We ran rev-vdW-DF2 calculations in CP2K for 6 crystals of space group C2/m that contain selenium, and the table shows the resulting bulk modulus and volume per atom.

```json
[
  {"crystal": "PbSe", "bulk modulus (GPa)": 23, "volume per atom (Å³)": 33.054},
  {"crystal": "InSe", "bulk modulus (GPa)": 25, "volume per atom (Å³)": 27.264},
  {"crystal": "TiSnSe4", "bulk modulus (GPa)": 35, "volume per atom (Å³)": 24.724},
  {"crystal": "GeSeS", "bulk modulus (GPa)": 37, "volume per atom (Å³)": 21.850},
  {"crystal": "PtSnSe3S", "bulk modulus (GPa)": 39, "volume per atom (Å³)": 23.220},
  {"crystal": "PtMoSe4", "bulk modulus (GPa)": 48, "volume per atom (Å³)": 21.599}
]
```

Looking at volume per atom and bulk modulus side by side, most crystals with a larger volume per atom show a lower bulk modulus. An example that goes the other way: the volume per atom of PtSnSe3S (23.220 Å³) is larger than that of GeSeS (21.850 Å³), and still PtSnSe3S has a higher bulk modulus, 39 GPa compared with 37 GPa. For GeSeS and PtMoSe4 the volume per atom is almost the same (21.850 Å³ versus 21.599 Å³), yet the bulk modulus of GeSeS is 37 GPa and that of PtMoSe4 is 48 GPa. At the upper end of the bulk modulus range is PtMoSe4, with 48 GPa. At the lower end is PbSe, with 23 GPa.